## Calculated defect formation energy and maximum shift of a host atom for point defects in crystals that contain germanium

Each row is one of 10 point defects in crystals that contain germanium. The columns give the defect formation energy and maximum shift of a host atom. These are calculated values, obtained with PBE in the unnamed code.

```
crystal,crystal structure,defect,defect formation energy (eV),max. shift of a host atom (Å)
Ge11C,P3m1,"Ge vacancy (site 6 of 11), cell of 35 atoms",1.143,0.854
Ge3Pb,P-4m2,"Ge vacancy (next to 4 Ge), cell of 31 atoms",1.459,0.627
SiGe4Sn3,Cm,"Sn vacancy (site 3 of 3), cell of 31 atoms",1.438,0.611
Si3Ge10Sn3,Imm2,"H interstitial, cell of 33 atoms",1.070,0.480
Cr2SiGeSe6,–,"Cr vacancy, sheet, cell of 29 atoms",3.178,0.249
Si3GeO8,P2/m,"Ge vacancy, cell of 71 atoms",10.197,0.184
GeSnO4,P2_1/c,"Li interstitial, cell of 37 atoms",-1.195,0.148
Cu2GeSe3,Cc,"Cu vacancy (site 1 of 2), cell of 35 atoms",0.328,0.122
Si5GeN8,Pm,"Ge-on-Si antisite (site 2 of 5), cell of 42 atoms",2.626,0.098
Ge5SnN8,Pm,"N vacancy (site 4 of 8), cell of 27 atoms",2.117,0.084
```

The largest maximum shift of a host atom belongs to the Ge vacancy in Ge11C (0.854 Å). The smallest maximum shift of a host atom belongs to the N vacancy in Ge5SnN8 (0.084 Å). In this table, the defect formation energy says little about the maximum shift of a host atom.

Only neutral defects are included. The energies assume exchange of atoms with the pure elements.